This table holds calculated lattice parameter a, elastic constant C44, elastic constant C33 and elastic constant C12 of 8 crystals of space group P4/mmm that contain chlorine. Method: SevenNet-l3i5, program: SevenNet.

| crystal | a (Å) | C44 (GPa) | C33 (GPa) | C12 (GPa) |
|---|---|---|---|---|
| CsPbBrCl2 | 5.7393 | 4.1 | 44 | 7.16 |
| Sr2SbCl | 5.7263 | 4.1 | 35 | 21.68 |
| CsKSn2Cl6 | 5.5988 | 3.9 | 46 | 9.28 |
| Mg2SnPCl3 | 5.4090 | 18.7 | 123 | 35.47 |
| KCuCl2 | 4.0914 | 8.8 | 55 | 27.03 |
| Ag2ClF | 3.8476 | 1.5 | 76 | 40.12 |
| CuAgCl2 | 3.8360 | 8.3 | 59 | 46.85 |
| LiCuCl2 | 3.6459 | 21.5 | 59 | 27.15 |

The elastic constant C12 and the elastic constant C33 tend to rise together: a higher elastic constant C12 mostly comes with a higher elastic constant C33. An exception: CuAgCl2 has a higher elastic constant C12 than Mg2SnPCl3 (46.85 GPa against 35.47 GPa), while its elastic constant C33 is lower (59 GPa against 123 GPa). These calculations do not show whether all of these crystals can be made. Some exist only on paper.